Using VASP with HSE06, we calculated the electron affinity and ionisation energy of 6 sheets that contain bismuth. The table summarises these values. We take the crystal structures as relaxed earlier with rev-vdW-DF2.

| crystal | form | electron affinity (eV) | ionisation energy (eV) |
|---|---|---|---|
| GeBiSbTe4 | 2 layers | 4.056 | 4.87 |
| ZnBi2Te4 | single layer | 4.296 | 5.27 |
| PbBi2Te4 | parallel, Te over a deeper Te | 4.340 | 5.30 |
| Ge2BiSbSe5 | turned 180°, Se over Sb | 4.648 | 5.34 |
| GeBi2Te4 | single layer | 4.121 | 5.52 |
| PbBi2Se4 | 2 layers | 4.994 | 5.93 |

For the ionisation energy, the two extremes are PbBi2Se4, at 5.93 eV, and GeBiSbTe4, at 4.87 eV. There is a general tendency for the ionisation energy to be higher in crystals whose electron affinity is larger. An exception appears with PbBi2Te4 and GeBi2Te4. The ionisation energy of PbBi2Te4 is lower (5.30 eV, against 5.52 eV for GeBi2Te4), even though PbBi2Te4 has the larger electron affinity (4.340 eV, against 4.121 eV).